The table lists 16 crystals of space group I-42d with their lattice parameter a, density and band gap, calculated with optB88-vdW in CP2K 2026.2. The mean atomic mass was obtained from the chemical formula rather than from the calculations.

```
crystal  a (Å)  density (g/cm³)  band gap (eV)  mean atomic mass (u)
SiO2     4.846              2.3          6.558                    20
LiAlO2   4.422              2.7          5.213                    16
LiAlS2   5.558              2.1          3.639                    25
LiAlSe2  5.866              3.4          3.021                    48
LiAlTe2  6.373              4.0          2.470                    72
AgPN2    4.911              6.1          1.944                    42
MgCdS2   5.822              3.4          1.937                    50
GaAlP2   5.507              3.1          1.808                    40
AlAgTe2  6.469              5.1          1.007                    98
GeSnN2   5.642              6.0          0.228                    55
ZnSnAs2  5.970              5.2          0.000                    83
GaAuS2   5.711              6.3          0.000                    83
GaCuTe2  6.142              5.6          0.000                    97
InCuTe2  6.341              5.6          0.000                   108
GaCuSe2  5.702              5.3          0.000                    73
InAuTe2  6.545              6.7          0.000                   142
```

Of all entries, InAuTe2 has the highest density (6.7 g/cm³) and LiAlS2 has the lowest (2.1 g/cm³). The density and the band gap tend to move in opposite directions: a higher density usually means a smaller band gap. For AgPN2 and ZnSnAs2, the density is 6.1 g/cm³ and 5.2 g/cm³, and the band gap is 1.944 eV and 0.000 eV. Here the crystal with the higher density has the larger band gap, against the tendency. LiAlTe2 and GaAlP2 also do not follow the rule. Judged by density, LiAlTe2 ranks above GaAlP2 (4.0 g/cm³ against 3.1 g/cm³), whereas its band gap is larger than that of GaAlP2, at 2.470 eV compared with 1.808 eV. Of the crystals listed, 4 contain lithium. Their mean density is 3.0 g/cm³, compared with 5.1 g/cm³ for the others.